## Calculated change in volume per atom and distance to the site's neighbours of point defects in crystals that contain scandium

This table collects calculated change in volume per atom and distance to the site's neighbours for 9 point defects in crystals that contain scandium, obtained with MACE-MPA-0+D3(BJ) as implemented in MACE 0.3.16.

```
crystal      crystal structure                                           defect  change in volume (%)  mean distance to neighbours (Å)
Y2Sc2InN5                 R-3m                                           20% Se                 11.71                           2.7069
ScAl2GaO6                P-3m1                                         4.17% Cl                  3.48                           2.2997
ScInCdO4                   R3m                       Pb-doped, cell of 28 atoms                  1.82                           2.3398
Sc2Al3In2N7                R3m                                           25% Si                 -0.25                           2.0588
Sc3Al2GaN6                  Cm                       Hg-doped, cell of 24 atoms                  3.30                           2.2609
ScTaSi2O8                I-4m2                       Ge-doped, cell of 36 atoms                  1.49                           1.7384
Sc3InN4                 I4/mmm                                            25% C                  3.44                           2.2986
YScAlN3                   P3m1                        C-doped, cell of 24 atoms                  1.41                           2.3178
Sc2TeSe2                   R3m  7.14% P, −1% biaxial strain in the (0001) plane                 -0.33                           2.4737
```

- Between change in volume per atom and distance to the site's neighbours, the table shows no evident trend.
- For distance to the site's neighbours, the extremes are Y2Sc2InN5 with 20% Se with 2.7069 Å and Ge-doped ScTaSi2O8 with 1.7384 Å.
- Split by whether they contain oxygen, the crystals give mean values of distance to the site's neighbours of 2.1260 Å for the 3 that do and 2.3528 Å for those that do not.